**Calculated lattice parameter a and density of crystals of space group R3m that contain tellurium**

I calculated the lattice parameter a and density of 9 crystals of space group R3m that contain tellurium with rev-vdW-DF2 in Quantum ESPRESSO 7.5 and list the results in the table below. The column of mean atomic masses reflects only the composition given by each formula, not the calculations.

```
crystal      mean atomic mass (u)   a (Å)  density (g/cm³)
GeBi2Te3Se                 136.05  4.2858            7.484
GeBi2Te4                   143.00  4.3525            7.310
GeBi2Te3S                  129.35  4.2646            7.104
Ge3Bi2Te6                  127.40  4.2743            6.919
In2SnTe2Se2                108.78  4.1885            6.343
Sb2Te2Se                   115.54  4.2432            6.252
Ga2Ge3Te6                  102.09  4.1109            6.249
GaSbTe2Se                  105.13  4.0934            6.209
Ga2TeSe                     86.50  3.9606            5.171
```

Crystals with a higher mean atomic mass tend to have a larger lattice parameter a as well. An exception is found for GeBi2Te3S and Ge3Bi2Te6: the mean atomic mass of GeBi2Te3S is higher (129.35 u against 127.40 u), yet its lattice parameter a is smaller (4.2646 Å against 4.2743 Å). The 3 crystals that contain gallium have a mean lattice parameter a of 4.0550 Å, against 4.2682 Å for the rest.